### Crystals of space group P4/mmm, calculated volume per atom and maximum zone-centre phonon frequency without LO shift

The table lists volume per atom and maximum zone-centre phonon frequency without LO shift for 9 crystals of space group P4/mmm, calculated with PET-OMat-S in UPET 0.3.1.

| crystal | volume per atom (Å³) | max. phonon at Γ, no LO shift (cm⁻¹) |
|---|---|---|
| SbSe3 | 24.77 | 108.4 |
| Sm2VZnO6 | 11.88 | 718.5 |
| Sr2NbSbO6 | 14.66 | 509.1 |
| PrAlSO2 | 14.11 | 508.9 |
| CuGeTe2 | 23.68 | 100.5 |
| AuSn3 | 26.92 | 128.7 |
| InSnTe2 | 32.11 | 84.9 |
| Zn3SnTe4 | 26.42 | 122.7 |
| Ga2Au | 19.18 | 248.2 |

On the whole, volume per atom runs against maximum zone-centre phonon frequency without LO shift: the higher the maximum zone-centre phonon frequency without LO shift, the smaller the volume per atom, with exceptions. Compare AuSn3 and CuGeTe2. AuSn3 has a higher maximum zone-centre phonon frequency without LO shift (128.7 cm⁻¹ vs 100.5 cm⁻¹), but its volume per atom is larger: 26.92 Å³ vs 23.68 Å³. Crystals that contain oxygen (3 of them) average 578.8 cm⁻¹ in maximum zone-centre phonon frequency without LO shift. The others average 132.2 cm⁻¹. The highest maximum zone-centre phonon frequency without LO shift belongs to Sm2VZnO6 (718.5 cm⁻¹), the lowest maximum zone-centre phonon frequency without LO shift to InSnTe2 (84.9 cm⁻¹).